Crystals that contain fluorine: density, mean nearest-neighbour distance, effective electron mass and band gap

The following table collects the density, mean nearest-neighbour distance, effective electron mass and band gap for 12 crystals that contain fluorine. Every entry comes from a calculation with WC in GPAW.

```
crystal           structure  density (g/cm³)  mean nearest-neighbour distance (Å)  electron mass (mₑ)  band gap (eV)
SrIF                 P4/nmm             4.97                                 2.79                0.37          4.326
SrBrF                P4/nmm             4.86                                 2.73                0.51          5.050
Ca4Cl5F3              P-43m             2.66                                 2.69                0.88          5.160
SrClF                P4/nmm             4.08                                 2.67                0.55          5.754
Rb2CdHgF6             Fm-3m             5.52                                 2.40                0.41          1.651
Cd2HgF6               P-3m1             7.44                                 2.33                0.38          1.945
Rb2KScF6              Fm-3m             3.34                                 2.30                0.52          6.613
Sc3C2F                P-3m1             3.83                                 2.26                0.29          0.345
ZnCd2F6               P-3m1             6.17                                 2.20                0.38          2.840
MgCd2F6               P-3m1             5.57                                 2.20                0.45          3.358
KZnF3      cubic perovskite             4.03                                 2.19                0.44          3.679
NaZn2TlF6              Pmm2             5.88                                 2.14                0.62          3.689
```

Reading down the effective electron mass column, Ca4Cl5F3 has the largest value at 0.88 mₑ, and Sc3C2F has the smallest at 0.29 mₑ. There is a clear tendency here: where the effective electron mass is larger, the band gap is usually larger too.

Compare Rb2CdHgF6 and SrIF. Rb2CdHgF6 has the larger effective electron mass, 0.41 mₑ against 0.37 mₑ. But its band gap, 1.651 eV, is smaller than the 4.326 eV of SrIF. Likewise, compare Ca4Cl5F3 with Rb2KScF6. Although Ca4Cl5F3 has the larger effective electron mass of the two (0.88 mₑ against 0.52 mₑ), its band gap is smaller (5.160 eV against 6.613 eV). A simple case is SrClF 0.55 mₑ, SrBrF 0.51 mₑ, SrIF 0.37 mₑ. Moving down the group, the effective electron mass decreases at every step.